This table holds elastic constant C33, minimum optical phonon frequency and shear modulus of 16 crystals of space group P-3m1, all worked out by calculation in UPET with PET-OMat-S+D3(BJ).

| crystal | C33 (GPa) | min. optical phonon at Γ (cm⁻¹) | shear modulus (GPa) |
|---|---|---|---|
| YSc2N3 | 387 | 152 | 143.20 |
| Pt3SnS8 | 47 | 99 | 39.54 |
| Mg2In2Te2Se3 | 60 | 29 | 18.25 |
| Sc2Zn2S5 | 84 | -56 | 30.72 |
| TiSn2S6 | 31 | -48 | 19.36 |
| Ga2TeSe | 38 | 19 | 17.14 |
| ZrPt3S8 | 34 | -110 | 24.70 |
| K3LiCr2O8 | 94 | 43 | 14.98 |
| Hf2CN4 | 338 | 116 | 32.32 |
| HfSeS | 53 | 27 | 28.60 |
| BaPb2P2 | 49 | 62 | 9.63 |
| PtSn2S6 | 29 | 29 | 26.50 |
| K3Cr2CuO8 | 104 | 65 | 22.02 |
| GaInSe2 | 41 | 18 | 15.49 |
| ZrSn4S10 | 35 | 17 | 24.17 |
| GeSn3Se6S2 | 17 | 15 | 14.19 |

The tendency is for the elastic constant C33 to be higher in crystals whose minimum optical phonon frequency is higher. PtSn2S6 goes against this. Its minimum optical phonon frequency is higher than that of Sc2Zn2S5 (29 cm⁻¹ against -56 cm⁻¹), yet its elastic constant C33 is lower (29 GPa against 84 GPa). The lowest minimum optical phonon frequency is that of ZrPt3S8, -110 cm⁻¹. The highest is that of YSc2N3, 152 cm⁻¹. Imaginary frequencies are given as negative numbers in the table. One such value is enough to show the structure is unstable in this form.